Calculation of mean nearest-neighbour distance, density of states near the Fermi level and work function for films with (11-20) faces that contain silver

Below, 15 films with (11-20) faces that contain silver are listed together with their mean nearest-neighbour distance, density of states near the Fermi level and work function, which were obtained from PBEsol calculations in VASP.

```
crystal           crystal structure                    film  mean nearest-neighbour distance (Å)  DOS within 0.2 eV of the Fermi level (states/eV per atom)  work function (eV)
AgAu(11-20)                 WC type                   8.6 Å                                 2.76                                                      0.368               4.678
Ag2Au3Hg(11-20)                   –  9 Å, Hg at the surface                                 2.81                                                      0.316               4.575
Ag3Pd(11-20)                  P-6m2                   4.2 Å                                 2.73                                                      0.436               4.481
AgAu2Sn(11-20)                P-6m2                   4.2 Å                                 2.71                                                      0.439               4.474
AlAg(11-20)                    R-3m                   8.8 Å                                 2.72                                                      0.420               4.447
Ag2F(11-20)               CdI2 type                   7.4 Å                                 2.41                                                      0.131               4.426
Cd5Ag3Au2(11-20)                  –  8 Å, Au at the surface                                 2.81                                                      0.392               4.363
CuAg(11-20)                    R-3m                   6.9 Å                                 2.58                                                      0.334               4.325
AlCo3Ag2(11-20)                   –  8 Å, Al at the surface                                 2.40                                                      0.806               4.316
Ag(11-20)                      R-3m                   8.6 Å                                 2.78                                                      0.343               4.272
Al4Ag3(11-20)                   R3m                   5.8 Å                                 2.60                                                      0.463               4.231
InAgSn(11-20)                  P3m1                   8.7 Å                                 2.79                                                      0.345               4.197
Al5Ag2(11-20)                  R-3m                   7.2 Å                                 2.72                                                      0.348               4.088
MgAg2Au3(11-20)                   –  9 Å, Mg at the surface                                 2.78                                                      0.305               3.961
BaGaAg2(11-20)                 R-3m                   6.9 Å                                 2.84                                                      0.621               3.311
```

For AlCo3Ag2(11-20) a density of states near the Fermi level of 0.806 states/eV per atom was obtained, the highest in the set, and for Ag2F(11-20) one of 0.131 states/eV per atom, the lowest. The values show no evident connection between the density of states near the Fermi level and the mean nearest-neighbour distance. A mean density of states near the Fermi level of 0.509 states/eV per atom is found for the 4 crystals that contain aluminium, compared with 0.366 states/eV per atom for the rest.